## Films with (11-20) faces that contain antimony and their calculated ionisation energy and electron affinity

The table below gives the ionisation energy and electron affinity of 9 films with (11-20) faces that contain antimony. I calculated all values with PBEsol in the unnamed code.

\begin{tabular}{lrrrr}
\hline
crystal & crystal structure & film & ionisation energy (eV) & electron affinity (eV) \\
\hline
HfTiCo2Sb2(11-20) & R3m & 4.2 Å & 4.099 & 3.957 \\
AlGa2SbAs2(11-20) & P3m1 & 4.1 Å & 5.217 & 3.753 \\
RbSbF6(11-20) & R-3 & 3.9 Å & 9.504 & 3.904 \\
Al2GaSb3(11-20) & P3m1 & 8.7 Å & 4.773 & 4.157 \\
SrZn2Sb2(11-20) & P-3m1 & 6.7 Å & 3.779 & 3.342 \\
In5Sb2P3(11-20) & R3m & 4.3 Å & 5.135 & 3.707 \\
Al3Ga2SbAs4(11-20) & R3m & 6.1 Å & 5.133 & 4.994 \\
Ga2InB2Sb5(11-20) & R3m & 8.2 Å & 4.566 & 4.351 \\
Al2SbP(11-20) & P3m1 & 18.4 Å & 4.654 & 4.005 \\
\hline
\end{tabular}

Among these crystals, the electron affinity reaches its maximum of 4.994 eV for Al3Ga2SbAs4(11-20) and its minimum of 3.342 eV for SrZn2Sb2(11-20). Sorting the crystals by ionisation energy does not bring their electron affinities into any recognizable pattern. Of the crystals in the table, 4 contain gallium. Their mean electron affinity is 4.314 eV, compared with 3.783 eV for the remaining ones. AlGa2SbAs2(11-20) and Al3Ga2SbAs4(11-20) are almost alike in ionisation energy, at 5.217 eV and 5.133 eV, while their electron affinity differs clearly, being 3.753 eV for AlGa2SbAs2(11-20) and 4.994 eV for Al3Ga2SbAs4(11-20).